The table lists the Young's modulus, elastic constant C44 and elastic constant C12 of 11 crystals of space group Fd-3m, calculated with PBE in the unnamed plane-wave code.

<table>
<tr><th>crystal</th><th>Young's modulus (GPa)</th><th>C44 (GPa)</th><th>C12 (GPa)</th></tr>
<tr><td>Ge3P4</td><td>26</td><td>13.6</td><td>70.8</td></tr>
<tr><td>MnTe2</td><td>32</td><td>13.8</td><td>17.7</td></tr>
<tr><td>MnSe2</td><td>42</td><td>17.8</td><td>23.2</td></tr>
<tr><td>MnS2</td><td>57</td><td>25.2</td><td>30.5</td></tr>
<tr><td>Ge2C</td><td>73</td><td>28.7</td><td>41.7</td></tr>
<tr><td>Pd</td><td>138</td><td>65.2</td><td>125.4</td></tr>
<tr><td>MnO2</td><td>167</td><td>85.9</td><td>73.7</td></tr>
<tr><td>Ti2C</td><td>201</td><td>115.3</td><td>110.2</td></tr>
<tr><td>Rh</td><td>206</td><td>91.2</td><td>157.6</td></tr>
<tr><td>Hf3N4</td><td>249</td><td>112.8</td><td>165.1</td></tr>
<tr><td>Ge3N4</td><td>379</td><td>212.7</td><td>145.0</td></tr>
</table>

Crystals with a higher Young's modulus mostly have a higher elastic constant C44 as well, though not without exception. Compare Rh and Ti2C: the Young's modulus is 206 GPa for Rh and 201 GPa for Ti2C, yet the elastic constant C44 of Rh, 91.2 GPa, is lower than that of Ti2C, 115.3 GPa. The Young's modulus ranges from 26 GPa for Ge3P4 to 379 GPa for Ge3N4. For the 4 crystals that contain manganese, the mean Young's modulus comes to 74 GPa. The remaining crystals average 182 GPa.